**Lattice parameter a and density for crystals with the bcc structure: calculated values**

Listed below are 12 crystals with the bcc structure with their lattice parameter a and density. All values were calculated with RPBE in SIESTA.

```
crystal   a (Å)  density (g/cm³)
K        5.1322             0.96
Ba       4.8942             3.89
Na       4.2573             0.99
In       3.8997             6.43
Sc       3.7160             2.91
Li       3.4585             0.56
Au       3.3431            17.51
Ta       3.3412            16.11
Nb       3.3325             8.34
Ti       3.2904             4.46
W        3.2015            18.61
Mo       3.1789             9.92
```

Where the lattice parameter a is larger, the density is mostly lower. An exception is seen with Ba and Li: Ba has the larger lattice parameter a (4.8942 Å against 3.4585 Å), yet its density (3.89 g/cm³) is higher than that of Li (0.56 g/cm³). The highest density in the table is found for W (18.61 g/cm³), and the lowest for Li (0.56 g/cm³). The densities here are likely slightly too low, since RPBE usually gives volumes slightly larger than measured.